We calculated the minimum direct gap and effective hole mass of 9 crystals of four elements with MGGAC, using VASP, and collected the results in this table. The crystal structures were relaxed with HSE06 before these calculations. Unlike the other columns, the mean atomic mass is simply worked out from each formula.

```
crystal	structure	minimum direct gap (eV)	mean atomic mass (u)	hole mass (mₑ)
MgGe2SeS2	I4/mmm	0.87	52	0.12
YSc2InN4	P4mm	1.03	44	0.43
Sc2AlInN4	P4mm	1.10	36	0.61
MgSn2SeS2	I4/mmm	1.14	67	0.23
MgPb2SeS2	I4/mmm	1.71	97	0.52
Mg5HgSe2S4	P3m1	2.27	51	0.60
LiAl2AgTe4	I-4	2.97	85	0.63
LiAl2AgSe4	I-4	3.50	61	1.62
LiAl2AgS4	I-4	3.95	37	1.72
```

Among these, LiAl2AgS4 has the largest minimum direct gap (3.95 eV) and MgGe2SeS2 has the smallest minimum direct gap (0.87 eV). On the whole, a larger minimum direct gap goes along with a larger effective hole mass in this table. Compare MgPb2SeS2 with Sc2AlInN4. Although the minimum direct gap of MgPb2SeS2 is larger (1.71 eV against 1.10 eV), its effective hole mass is smaller, at 0.52 mₑ against 0.61 mₑ. Here the minimum direct gap falls steadily as one element moves down its group: LiAl2AgS4 3.95 eV, LiAl2AgSe4 3.50 eV, LiAl2AgTe4 2.97 eV. Some of these crystals exist only on paper, and calculations of this kind can't say whether all of them can be made.